# Crystals that contain oxygen, bulk modulus, minimum optical phonon frequency and elastic constant C33

This entry lists 10 crystals that contain oxygen together with their bulk modulus, minimum optical phonon frequency and elastic constant C33, which I obtained from MACE-MPA-0 calculations in MACE 0.3.16. The column with mean atomic mass is taken from the formula, not from any calculation.

| crystal | structure | bulk modulus (GPa) | min. optical phonon at Γ (cm⁻¹) | mean atomic mass (u) | C33 (GPa) |
|---|---|---|---|---|---|
| LaTiSeO2 | P4/mmm | 135.54 | -163 | 60 | 228.3 |
| CeAsO4 | I4_1/a | 118.69 | 98 | 47 | 151.1 |
| CaLa2SiO6 | R-3 | 140.46 | 90 | 44 | 261.3 |
| Ba2SrZr3O9 | P-3m1 | 151.60 | -107 | 52 | 249.8 |
| AlPb2SbO6 | P4/mmm | 145.48 | -26 | 66 | 210.1 |
| Na2ReMoO6 | R-3 | 117.01 | 48 | 42 | 164.9 |
| KYSn2O6 | P4/mmm | 152.93 | -120 | 46 | 308.8 |
| CaLaAlO4 | I4mm | 158.91 | 127 | 39 | 236.6 |
| Ti4Al2CO | P-3m1 | 156.22 | 100 | 34 | 298.0 |
| VAlNi2O6 | R3 | 193.43 | 176 | 29 | 283.2 |

Of all entries, KYSn2O6 comes out with the highest elastic constant C33 (308.8 GPa), while CeAsO4 has the lowest (151.1 GPa). As a rule, a higher elastic constant C33 goes with a higher bulk modulus in this table. An exception I find is CaLa2SiO6, whose elastic constant C33 (261.3 GPa) is higher than that of CaLaAlO4 (236.6 GPa) while its bulk modulus (140.46 GPa) is lower than that of CaLaAlO4 (158.91 GPa). A negative value in this table of phonon frequencies stands for an imaginary frequency. I take that to mean the structure is not stable in this form. These results say nothing about whether each crystal can actually be made, and some exist only on paper.